Calculated values of minimum direct gaps are given for 15 crystals of four elements. The calculations used r2SCAN in GPAW. Before the calculations, the structures were relaxed using LDA. Unlike the other columns, the mean atomic mass comes from the formula alone.

\begin{tabular}{lrrr}
\hline
crystal & structure & minimum direct gap (eV) & mean atomic mass (u) \\
\hline
KLaZr2O6 & I-42m & 4.431 & 46 \\
Ba2TiSnO6 & Fm-3m & 3.667 & 54 \\
La2YNbO7 & Ama2 & 3.494 & 52 \\
Ca2ZrPbO6 & P4/mmm & 3.271 & 47 \\
Sr2ZrPbO6 & P4/mmm & 2.990 & 57 \\
NaTi2BiO6 & P4mm & 2.943 & 42 \\
Ba2ZrTiO6 & Fm-3m & 2.916 & 51 \\
Sc2ZnSe2S2 & Cmm2 & 2.458 & 54 \\
BaAgTeF & P4/nmm & 2.189 & 98 \\
ZnGa2Se2S2 & Cmm2 & 1.985 & 61 \\
NbPb2BiO6 & Pmm2 & 1.791 & 81 \\
La2TiRuO6 & Fm-3m & 1.199 & 52 \\
K5AuAsP & P6\_3mc & 1.095 & 62 \\
BaAuTeF & P4/nmm & 0.854 & 120 \\
Sc2GeTe2Se2 & Imm2 & 0.527 & 82 \\
\hline
\end{tabular}

The mean atomic mass and the minimum direct gap broadly run in opposite directions: crystals with a higher mean atomic mass generally have a smaller minimum direct gap. For Ba2TiSnO6 and NaTi2BiO6 the order is different: Ba2TiSnO6 has the higher mean atomic mass (54 u versus 42 u), while its minimum direct gap (3.667 eV) is larger than that of NaTi2BiO6 (2.943 eV).